Results on density and mean nearest-neighbour distance for crystals of space group P31c

For 9 crystals of space group P31c, density and mean nearest-neighbour distance were calculated with UPET 0.3.1 at the PET-OMat-S level, and the results are collected below. Unlike the other columns, the mean atomic mass comes from the formula and not from the calculations.

| crystal | density (g/cm³) | mean nearest-neighbour distance (Å) | mean atomic mass (u) |
|---|---|---|---|
| Si3N4 | 3.120 | 1.74 | 20.04 |
| Mg3SiGe2N6 | 3.839 | 1.83 | 27.53 |
| KAlSiO4 | 2.508 | 1.85 | 22.59 |
| Ge3N4 | 5.088 | 1.85 | 39.13 |
| Sn3N4 | 5.625 | 2.05 | 58.88 |
| Zn3SiGe2C3S3 | 4.590 | 2.07 | 41.81 |
| Si3P4 | 2.395 | 2.25 | 29.74 |
| Si3As4 | 3.857 | 2.39 | 54.85 |
| AlGa2Ag3S6 | 4.892 | 2.44 | 56.87 |

Crystals with a higher density mostly have a higher mean atomic mass as well, though not in every case. The trend does not hold for Si3N4 and Si3P4. Although Si3N4 has the higher density (3.120 g/cm³ against 2.395 g/cm³), its mean atomic mass is lower: 20.04 u against 29.74 u. For Si3P4 the atoms are heavier than for Si3N4, yet the density is lower. The reason is the larger volume per atom of Si3P4, 20.620 Å³ against 10.667 Å³, as density equals mean atomic mass over volume per atom. Among these crystals, Sn3N4 has the highest density (5.625 g/cm³) and Si3P4 the lowest (2.395 g/cm³).